## Crystals of four elements: density of states near the Fermi level and Fermi velocity

Here we have calculated the density of states near the Fermi level and Fermi velocity for 6 crystals of four elements, using RPBE as the method and Quantum ESPRESSO as the program, and collected the results in a table. It is important to know that the atomic positions and cell shapes came from an earlier relaxation with PBEsol.

| crystal | structure | DOS within 0.2 eV of the Fermi level (states/eV per atom) | mean Fermi velocity (×10⁵ m/s) |
|---|---|---|---|
| TaVCO | P-6m2 | 0.66 | 3.1 |
| LuZrTaV | Pmm2 | 1.01 | 3.1 |
| ScZrTaV | Pmm2 | 1.05 | 3.1 |
| TaVPC | P-6m2 | 0.62 | 3.6 |
| MnAlCoNi | P4mm | 0.46 | 3.9 |
| TaVCN | P-6m2 | 0.52 | 4.5 |

The Fermi velocity and the density of states near the Fermi level generally move in opposite directions here: where the Fermi velocity is higher, the density of states near the Fermi level is usually lower. An exception can be found in TaVCN and MnAlCoNi. With 4.5 ×10⁵ m/s, TaVCN has a higher Fermi velocity than MnAlCoNi with 3.9 ×10⁵ m/s, yet its density of states near the Fermi level (0.52 states/eV per atom) is higher than the density of states near the Fermi level of MnAlCoNi (0.46 states/eV per atom).